## Results for films that contain tin: electron affinity, band gap and ionisation energy

For 8 films that contain tin, the electron affinity, band gap and ionisation energy were calculated with RPBE using VASP. The results are tabulated below. The crystal structures had been relaxed with PBEsol before these calculations.

| crystal | crystal structure | film | electron affinity (eV) | band gap (eV) | ionisation energy (eV) |
|---|---|---|---|---|---|
| SnPb2Se3(11-20) | P-3m1 | 8.5 Å | 3.5 | 0.809 | 4.3 |
| Ge3Sn(11-20) | R3m | 8.3 Å, H-capped | 3.6 | 0.841 | 4.4 |
| SiGeSn(100) | Ima2 | 4.1 Å, H-capped | 3.0 | 1.897 | 4.9 |
| SiGeSn2(11-20) | R3m | 4.3 Å, H-capped | 3.1 | 1.798 | 4.9 |
| CdSnAs2(11-20) | R-3m | 4.0 Å | 3.7 | 1.214 | 5.0 |
| TiSnS4(110) | Imma | 12.5 Å | 5.4 | 0.561 | 5.9 |
| Cs2SnBr6(111) | Fm-3m | 18.7 Å | 4.5 | 1.618 | 6.2 |
| SnO2(110) | rutile | 13.5 Å | 6.4 | 0.919 | 7.3 |

Where the electron affinity was larger, the ionisation energy was usually higher too. SnPb2Se3(11-20) (electron affinity 3.5 eV, ionisation energy 4.3 eV) and SiGeSn(100) (electron affinity 3.0 eV, ionisation energy 4.9 eV) did not fit: the crystal with the larger electron affinity had the lower ionisation energy.